Given below are refractive index, static permittivity and band gap of 8 crystals that contain selenium, as calculated with r2SCAN using the unnamed plane-wave code.

| crystal | long-wavelength refractive index | static relative permittivity | band gap (eV) |
|---|---|---|---|
| Th2SeSO2 (P4mm) | 2.663 | 25.3 | 1.387 |
| MgCu2SiSe2S2 (Fmm2) | 2.567 | 8.8 | 1.670 |
| K2Au2GeSe4 (Fddd) | 2.376 | 10.2 | 1.695 |
| MgCdSeS (Cm) | 2.200 | 7.8 | 2.099 |
| Zn2AlAgSeS3 (Cm) | 2.374 | 8.5 | 2.216 |
| BaSe (rock salt) | 2.180 | 12.3 | 2.387 |
| CaSe (P6_3/mmc) | 2.015 | 7.5 | 2.894 |
| CaSe (zinc blende) | 1.908 | 6.0 | 3.697 |

The band gap ranges from 1.387 eV for Th2SeSO2 to 3.697 eV for CaSe (zinc blende). A tendency is seen: as the refractive index rises, the band gap mostly falls. Against this trend, the band gap of Zn2AlAgSeS3 (2.216 eV) is larger than that of MgCdSeS (2.099 eV), even though the refractive index of Zn2AlAgSeS3 (2.374) is higher than that of MgCdSeS (2.200). Averaged over the 4 crystals that contain sulfur, the band gap is 1.843 eV. Over the remaining crystals it is 2.668 eV.